# Calculated density, minimum optical phonon frequency, maximum zone-centre phonon frequency without LO shift and Young's modulus of crystals that contain silicon

The following table holds calculated density, minimum optical phonon frequency, maximum zone-centre phonon frequency without LO shift and Young's modulus for 12 crystals that contain silicon. We run all calculations with PET-OMAD-S in UPET.

```
crystal,density (g/cm³),min. optical phonon at Γ (cm⁻¹),"max. phonon at Γ, no LO shift (cm⁻¹)",Young's modulus (GPa)
W2MoSi4Ge2 (Cm),9.61,123,414.4,366.70
MoSiGe (Pmc2_1),7.42,124,426.3,296.19
ZrMoSi (Pnma),7.22,134,394.4,264.33
Ti2SiC (P2_1/m),4.47,186,655.7,237.77
TiSi (Pnma),4.35,172,457.3,237.37
LuNbSi2 (Pmc2_1),7.99,98,416.5,210.81
Cd2SiGeN4 (P2_1),6.38,89,892.4,201.43
Mg4HfSi2SnN8 (P1),4.82,141,856.3,185.04
TiPtSi (half-Heusler),9.03,254,301.5,182.14
Pt6Si2Ge (P-6),16.42,26,366.0,127.98
Si5Ge4SnC2 (Pm),4.54,49,829.2,92.87
Ga2PdSi2 (P-3m1),5.83,75,428.7,71.67
```

Of all crystals in the table, Cd2SiGeN4 has the highest maximum zone-centre phonon frequency without LO shift (892.4 cm⁻¹) and TiPtSi the lowest (301.5 cm⁻¹). In most cases, a higher maximum zone-centre phonon frequency without LO shift goes together with a lower density. One departure is seen for Cd2SiGeN4, whose maximum zone-centre phonon frequency without LO shift of 892.4 cm⁻¹ is higher than the 457.3 cm⁻¹ of TiSi, while its density of 6.38 g/cm³ is higher than the 4.35 g/cm³ of TiSi. We see the same break for LuNbSi2 compared with ZrMoSi. The maximum zone-centre phonon frequency without LO shift of LuNbSi2 is higher, at 416.5 cm⁻¹ against 394.4 cm⁻¹ for ZrMoSi, while its density is higher, at 7.99 g/cm³ against 7.22 g/cm³.